# Data on crystals that contain zinc: band gaps

Calculated with PBEsol+U in VASP, the band gaps of 15 crystals that contain zinc are set out below. The geometries were taken from an earlier relaxation with PBE. Unlike the other values, the mean atomic mass is fixed by the formula and was not calculated.

| crystal | band gap (eV) | mean atomic mass (u) |
|---|---|---|
| Cu2ZnSnSe4 (I-42m) | 0.0 | 78.4 |
| MgZn2O3 (Cmc2_1) | 1.9 | 33.8 |
| Zn2CdO3 (Cmc2_1) | 0.5 | 48.5 |
| MgZn3O4 (I-42m) | 1.9 | 35.6 |
| ZnSn2O5 (Cmcm) | 1.1 | 47.8 |
| ZnHgSe2 (P6_3mc) | 0.0 | 106.0 |
| ZnAs (Pbca) | 0.5 | 70.2 |
| MgZnF4 (P-42_1m) | 5.2 | 27.6 |
| Zn5CuO6 (Cm) | 0.0 | 40.5 |
| Mg3Zn2O5 (R-3m) | 3.0 | 28.4 |
| La4ZnHgSe8 (I-4) | 1.4 | 103.8 |
| MgZn3O4 (R-3m) | 1.8 | 35.6 |
| MgZn3Se4 (R-3m) | 0.0 | 67.0 |
| Zn3WPb3Sb2O14 (P321) | 2.4 | 63.9 |
| Zn2TeS (P6_3mc) | 0.4 | 72.6 |

There is a general tendency for a larger band gap to be accompanied by a lower mean atomic mass. La4ZnHgSe8 is an exception: its band gap is larger than that of Zn5CuO6 (1.4 eV against 0.0 eV), yet its mean atomic mass is higher (103.8 u against 40.5 u). The mean band gap is 2.3 eV for the 6 crystals that contain magnesium and 0.7 eV for the remainder.

These results say nothing about whether each crystal can be synthesised, and some of the structures exist only in theory.